For 11 crystals of three elements, volume per atom and density were calculated with SCAN, using VASP. The table gives the results. Mean atomic masses come from the formulas, not from the calculations.

| crystal | structure | volume per atom (Å³) | mean atomic mass (u) | density (g/cm³) |
|---|---|---|---|---|
| Sn2SbI | P3m1 | 37.813 | 121.5 | 5.337 |
| ZrPtGe | half-Heusler | 19.144 | 119.6 | 10.378 |
| TaNbC | P-3m1 | 13.901 | 95.3 | 11.383 |
| Li2NdIn | Heusler | 21.219 | 68.2 | 5.340 |
| Al2SbAs | Pmn2_1 | 25.914 | 62.7 | 4.015 |
| Li2AlPb | P4/mmm | 18.562 | 62.0 | 5.548 |
| HfSiO4 | F-43m | 22.570 | 45.1 | 3.318 |
| ScGaO3 | R3m | 11.568 | 32.5 | 4.670 |
| Si3SnO8 | Cmmm | 8.773 | 27.6 | 5.220 |
| ScBN2 | R3m | 10.018 | 20.9 | 3.472 |
| ScB3N4 | Amm2 | 8.131 | 16.7 | 3.406 |

The table shows a tendency: a larger volume per atom goes mostly with a higher mean atomic mass. The tendency does not always hold. For HfSiO4, the volume per atom is larger than for TaNbC (22.570 Å³ against 13.901 Å³), and still its mean atomic mass is lower (45.1 u against 95.3 u).

Likewise, Al2SbAs does not follow the rule when set against ZrPtGe. Its volume per atom is larger (25.914 Å³ against 19.144 Å³), but its mean atomic mass is lower (62.7 u against 119.6 u). Of all entries, Sn2SbI shows the largest volume per atom (37.813 Å³) and ScB3N4 the smallest (8.131 Å³).